### Band gap and formation energy for a set of crystals of space group P1

For 12 crystals of space group P1, we calculated the band gap and formation energy using r2SCAN as implemented in GPAW 26.7.0, and the results are collected here. The mean atomic mass is not a calculated result but follows directly from the formula.

```
crystal,band gap (eV),mean atomic mass (u),formation energy (eV/atom)
In2CdSnAs3P,0.0,90,-0.2847
SrCa3In2Pd4,0.0,86,-0.7550
Zn4Hg5Te6S3,0.0,118,-0.3896
HfTiV2O8,0.1,38,-3.0179
Mg2InCuSe4,0.3,68,-0.9671
AlGa5Sb2As4,0.8,77,-0.3887
Zn2Ag4Si2S5O3,1.3,52,-0.9678
YZn2InSi2N6,2.3,40,-0.9037
Zn5CdW2N8,2.6,57,-0.3644
Na4Mg2SeS3,3.1,32,-1.3187
SiGeS3O,3.2,35,-0.9692
CaMgGe4O10,3.3,32,-2.1720
```

Crystals with a higher mean atomic mass tend to have a smaller band gap. An exception appears for Zn5CdW2N8 and HfTiV2O8, where Zn5CdW2N8 has the higher mean atomic mass (57 u against 38 u) but a larger band gap (2.6 eV against 0.1 eV).